Formation energy and density across crystals that contain indium

We calculated the formation energy and density for 15 crystals that contain indium, using PBEsol in GPAW, and collected the results in the table that follows. The mean atomic mass is just the formula worked out, not something the calculations produce.

| crystal | structure | mean atomic mass (u) | formation energy (eV/atom) | density (g/cm³) |
|---|---|---|---|---|
| LiInB2C2 | P-3m1 | 27.9 | 0.049 | 4.7 |
| Al2InAsP2 | P3m1 | 50.9 | -0.405 | 3.7 |
| ZnIn2SnO4 | P-3m1 | 59.7 | -1.088 | 6.2 |
| Al2In2As3P | Amm2 | 67.4 | -0.322 | 4.5 |
| GaInAsN | R3m | 68.4 | -0.083 | 6.0 |
| InB2Sb2As | Imm2 | 75.8 | 0.252 | 6.1 |
| In3SbP2 | I-4m2 | 88.0 | -0.136 | 5.2 |
| InMo3Se3 | P6_3/m | 91.4 | -0.441 | 7.2 |
| AlGaInSb3 | Pmm2 | 96.1 | -0.102 | 5.2 |
| Y2In | P6_3/mmc | 97.5 | -0.444 | 6.0 |
| In2NiAg | P2/m | 99.1 | -0.101 | 8.6 |
| InCuAgSn | Pmn2_1 | 101.2 | 0.072 | 8.5 |
| MgInTe2I | P2/m | 104.2 | -0.443 | 5.4 |
| InAgBi | Imm2 | 143.9 | 0.095 | 10.0 |
| InAu3Sb | P2/m | 165.5 | -0.081 | 12.7 |

- If you run down the column, InAu3Sb has the highest density at 12.7 g/cm³, and Al2InAsP2 has the lowest at 3.7 g/cm³.
- There is a tendency here: where the density is higher, the mean atomic mass is usually higher too.
- The tendency does not hold for every pair. ZnIn2SnO4 has the higher density (6.2 g/cm³ against 5.2 g/cm³ for AlGaInSb3), yet its mean atomic mass of 59.7 u is lower than that of AlGaInSb3, at 96.1 u.
- What makes AlGaInSb3 less dense than ZnIn2SnO4, despite its heavier atoms, is how much space each atom takes, which is 30.6 Å³ as opposed to 15.9 Å³.